**Summary of calculated maximum zone-centre phonon frequency without LO shift and elastic constant C12 in crystals of two elements**

Here we summarize SevenNet-l3i5 calculations in SevenNet of the maximum zone-centre phonon frequency without LO shift and elastic constant C12 for 9 crystals of two elements.

```
crystal            max. phonon at Γ, no LO shift (cm⁻¹)  C12 (GPa)
AlMo3 (Fm-3m)                                     263.5      201.6
Th5Sn3 (P6_3/mcm)                                 131.8       62.8
Rh3Ru5 (Im-3m)                                    210.9      255.4
Al2Co (CdI2 type)                                 352.8      151.3
NiCu2 (fluorite)                                  258.9      134.8
FePt5 (P-3m1)                                     247.9      188.3
Zn3Ru2 (P4_132)                                   188.6      113.4
GaNi (CsCl type)                                  188.9      146.0
Th5Sb3 (P6_3/mcm)                                 138.2       70.8
```

In this table, Rh3Ru5 has the highest elastic constant C12, at 255.4 GPa, and Th5Sn3 the lowest, at 62.8 GPa. Crystals with a higher elastic constant C12 mostly have a higher maximum zone-centre phonon frequency without LO shift as well, though the trend is not strict. Compare Rh3Ru5 and Al2Co. The elastic constant C12 is higher for Rh3Ru5 (255.4 GPa against 151.3 GPa), but the maximum zone-centre phonon frequency without LO shift of Rh3Ru5 is lower (210.9 cm⁻¹ against 352.8 cm⁻¹), contrary to the trend.